**Band gaps across a set of crystals of space group Pmm2 that contain oxygen**

Using VASP with HSE06, the band gaps were calculated for 15 crystals of space group Pmm2 that contain oxygen, and the results are gathered in the table. The geometries were taken from an earlier relaxation carried out with PBEsol. Only the mean atomic mass is not computed here. It is fixed by the formula of each crystal.

```
crystal     mean atomic mass (u)  band gap (eV)
TaPb2AsO6                     77           0.31
BaSn2PbO6                     68           2.74
TiSnPb2O6                     68           3.43
HfWO5                         63           0.94
KLaHf2O6                      63           5.15
Ba2ScTaO6                     60           2.45
KVTeO                         58           0.00
BaSrHfTiO6                    55           4.09
Sr2ScTaO6                     50           2.69
WMoO6                         47           1.24
NbVWMoO10                     42           0.00
Ca2ScTaO6                     40           4.22
ZrTiGe2O6                     38           2.45
BaCaTi2O6                     37           3.49
Ca2TiRuO6                     33           0.00
```

Down the group, the band gap decreases step by step: Ca2ScTaO6 4.22 eV, Sr2ScTaO6 2.69 eV, Ba2ScTaO6 2.45 eV. Knowing the mean atomic mass of a crystal here tells us little about its band gap. Of the crystals in the table, 3 contain tungsten. Their mean band gap is 0.73 eV, against 2.58 eV for the others.